## Band gaps of crystals that contain tin

Below you'll find band gaps for 9 crystals that contain tin. These are calculated values. I used ABINIT with LDA. All crystal structures come from an earlier relaxation with PBE. The mean atomic mass follows from the formula alone. The calculations don't give it.

| crystal | structure | mean atomic mass (u) | band gap (eV) |
|---|---|---|---|
| Sn3N4 | I-43d | 58.9 | 0.211 |
| HfSi2SnO8 | I-4m2 | 40.1 | 2.476 |
| HfSnO4 | P-4m2 | 60.2 | 1.635 |
| CoCu2Sn | P4/mmm | 76.2 | 0.000 |
| Cs2SnPbBr6 | P4/mmm | 107.1 | 1.003 |
| SnO2 | P4_2/nmc | 50.2 | 0.642 |
| SnO2 | fluorite | 50.2 | 0.000 |
| Hf3SnO8 | Pmm2 | 65.2 | 2.495 |
| Sn2SN2 | P6_3/mmc | 59.5 | 0.000 |

I see no clear link between mean atomic mass and band gap in this table. Compare HfSnO4 and Sn2SN2. Their mean atomic masses are close, 60.2 u and 59.5 u. Their band gaps, 1.635 eV and 0.000 eV, are clearly apart. Measured band gaps are usually larger than those from LDA.